In this example, the unnamed code and PBEsol were used to calculate the mean nearest-neighbour distance, density of states near the Fermi level and work function for 10 films that contain vanadium, and the results are collected in the table below.

```
crystal,crystal structure,film,mean nearest-neighbour distance (Å),DOS within 0.2 eV of the Fermi level (states/eV per atom),work function (eV)
VRu(110),–,"13 Å, Ru at the surface",2.52,1.33,4.748
VMnNiPd(110),–,"8 Å, V at the surface",2.47,1.22,4.555
TiVSi4(010),Amm2,3.5 Å,2.44,1.22,4.566
Nb5V2(100),C2/m,9.3 Å,2.54,1.20,3.967
ZrVP(100),Pnma,9.8 Å,2.48,0.69,4.651
V2Ru3Ge2(11-20),R3m,8.3 Å,2.44,0.67,4.596
TiV2C2(11-20),R-3m,10.3 Å,1.98,0.61,3.588
VTl2CS(11-20),P-6m2,5.2 Å,2.32,0.57,3.880
VMnO4(100),Cmmm,12.6 Å,1.82,0.48,6.240
TiVC2(110),P4/mmm,6.3 Å,2.05,0.28,3.953
```

The largest mean nearest-neighbour distance belongs to Nb5V2(100), at 2.54 Å. At the other end sits VMnO4(100), whose mean nearest-neighbour distance of 1.82 Å is the smallest in the table. As a general pattern, the density of states near the Fermi level tends to be higher where the mean nearest-neighbour distance is larger. Some crystals may not follow it. Not every pair follows it. Compare ZrVP(100) and TiVSi4(010): the mean nearest-neighbour distance of ZrVP(100) is 2.48 Å, that of TiVSi4(010) is 2.44 Å, but for the density of states near the Fermi level we find 0.69 states/eV per atom for ZrVP(100) and 1.22 states/eV per atom for TiVSi4(010), so the density of states near the Fermi level of ZrVP(100) is lower. Two crystals, VMnNiPd(110) and ZrVP(100), have nearly equal mean nearest-neighbour distance (2.47 Å, 2.48 Å). Their density of states near the Fermi level, on the other hand, is clearly different: 1.22 states/eV per atom compared with 0.69 states/eV per atom.